Values of mean nearest-neighbour distance, minimum direct gap and surface energy calculated for films that contain germanium

Listed below are the mean nearest-neighbour distance, minimum direct gap and surface energy of 11 films that contain germanium, as calculated with PBEsol using GPAW.

\begin{tabular}{lrrrrr}
\hline
crystal & crystal structure & film & mean nearest-neighbour distance (Å) & minimum direct gap (eV) & surface energy (J/m²) \\
\hline
Si2Ge3C(100) & Imm2 & 3.6 Å & 2.11 & 0.176 & 0.87 \\
GeS2(110) & I-42d & 5.9 Å & 2.14 & 2.005 & 0.61 \\
GeSn2Te2Se(11-20) & P3m1 & 4.3 Å & 2.75 & 0.846 & 0.27 \\
NaTlGeF6(110) & F-43m & 8.8 Å & 1.96 & 5.263 & 0.23 \\
Sc2GeTe2Se2(010) & Imm2 & 8.6 Å & 2.66 & 0.694 & 0.36 \\
MgGeSe3(11-20) & R3c & 6.6 Å & 2.38 & 1.221 & 0.05 \\
GeSnTeSe(010) & Cm & 6.3 Å & 2.65 & 0.586 & 0.41 \\
Si3GeC2(100) & C2 & 5.0 Å & 1.95 & 0.365 & 1.38 \\
MgGeAsP(11-20) & R3m & 4.0 Å & 2.35 & 1.286 & 0.34 \\
SiGeO4(001) & C2 & 12.7 Å & 1.66 & 2.885 & 1.36 \\
SiGe5C6(10-10) & P31m & 14.3 Å & 1.74 & 0.794 & 1.03 \\
\hline
\end{tabular}

The mean nearest-neighbour distances and surface energies in the table are broadly anticorrelated: crystals with a larger mean nearest-neighbour distance mostly show a lower surface energy. One deviation from the trend is found when GeSnTeSe(010) is compared with NaTlGeF6(110): with a larger mean nearest-neighbour distance (2.65 Å against 1.96 Å), GeSnTeSe(010) nevertheless has a surface energy that is higher (0.41 J/m² against 0.23 J/m²). The mean surface energy amounts to 1.16 J/m² for the 4 crystals that contain silicon and to 0.32 J/m² for all other crystals in the table.